# A table of formation energy, density of states near the Fermi level and density for crystals that contain strontium

Using AM05 in VASP 6.6.1, we calculated the formation energy, density of states near the Fermi level and density of 6 crystals that contain strontium, and the results are listed below.

| crystal | structure | formation energy (eV/atom) | DOS within 0.2 eV of the Fermi level (states/eV per atom) | density (g/cm³) |
|---|---|---|---|---|
| Sr2NiCuP2 | P-6m2 | −0.8295 | 0.385 | 5.0 |
| Sr2NiCuAs2 | P-6m2 | −0.7658 | 0.473 | 5.8 |
| Sr2NiCuSb2 | P-6m2 | −0.6415 | 0.548 | 6.0 |
| SrPbP | P-6m2 | −0.4245 | 0.350 | 6.3 |
| SrAl2GaAs | P3m1 | −0.3610 | 0.254 | 4.1 |
| SrZnAl2As | P3m1 | −0.2432 | 0.259 | 4.1 |

For density of states near the Fermi level, the extremes are Sr2NiCuSb2 (0.548 states/eV per atom), with the highest value, and SrAl2GaAs (0.254 states/eV per atom), with the lowest value. Crystals with a higher density of states near the Fermi level tend to have a lower formation energy, though there are exceptions. Exceptions exist. For Sr2NiCuSb2, the density of states near the Fermi level is 0.548 states/eV per atom and the formation energy −0.6415 eV/atom, for Sr2NiCuP2 they are 0.385 states/eV per atom and −0.8295 eV/atom, so the density of states near the Fermi level of Sr2NiCuSb2 is higher while its formation energy is higher.